**Crystals of space group C2/m: calculated band gaps**

For 11 crystals of space group C2/m, the band gaps listed in the table are results of calculations carried out with Quantum ESPRESSO 7.5 at the PBE+D3(BJ) level. The crystal structures used here had previously been relaxed with PBEsol. The mean atomic mass given in the table is not a calculated result but follows directly from the chemical formula.

<table>
<tr><th>crystal</th><th>mean atomic mass (u)</th><th>band gap (eV)</th></tr>
<tr><td>Li2AlGaO4</td><td>21.82</td><td>4.84</td></tr>
<tr><td>MgSiO3</td><td>20.08</td><td>4.65</td></tr>
<tr><td>Ba2CaB2O6</td><td>39.30</td><td>4.29</td></tr>
<tr><td>AlGaO3</td><td>28.94</td><td>3.43</td></tr>
<tr><td>CaZnO2</td><td>34.36</td><td>2.53</td></tr>
<tr><td>MgZnO2</td><td>30.42</td><td>2.15</td></tr>
<tr><td>K2BaSnO4</td><td>49.78</td><td>1.77</td></tr>
<tr><td>Li4MgGeO4</td><td>18.87</td><td>0.45</td></tr>
<tr><td>Li4Mg</td><td>10.41</td><td>0.00</td></tr>
<tr><td>Li4MgPbO4</td><td>32.33</td><td>0.00</td></tr>
<tr><td>K6TeC</td><td>46.77</td><td>0.00</td></tr>
</table>

Within this table, the band gap and the mean atomic mass show no clear relation to each other.